Calculated surface energy and density of states near the Fermi level of films with (100) faces

Listed in this table are 9 films with (100) faces, together with their surface energy and density of states near the Fermi level. All values were calculated with PBEsol using GPAW 26.7.0.

| crystal | crystal structure | film | surface energy (J/m²) | DOS within 0.2 eV of the Fermi level (states/eV per atom) |
|---|---|---|---|---|
| Pt2SiGe(100) | Pmma | 7.4 Å | 0.860 | 0.273 |
| ZrSi(100) | Pnma | 10.4 Å | 2.587 | 0.544 |
| CoPdGe2(100) | Pmn2_1 | 8.5 Å | 1.686 | 0.619 |
| CoW2B2(100) | Immm | 7.9 Å | 4.273 | 0.629 |
| TiPtGe2(100) | Pmn2_1 | 5.5 Å | 1.603 | 0.642 |
| CsMnP(100) | P4/nmm | 3.8 Å | 0.653 | 0.673 |
| WSiGe(100) | C2/m | 8.0 Å | 2.191 | 0.677 |
| Nb2AsP(100) | Imm2 | 8.4 Å | 2.723 | 0.700 |
| InAu2Sb(100) | Pmmn | 4.4 Å | 0.719 | 0.751 |

Of the crystals in the table, InAu2Sb(100) has the highest density of states near the Fermi level, at 0.751 states/eV per atom, and Pt2SiGe(100) the lowest, at 0.273 states/eV per atom. Within this set of crystals, the density of states near the Fermi level shows no evident dependence on the surface energy.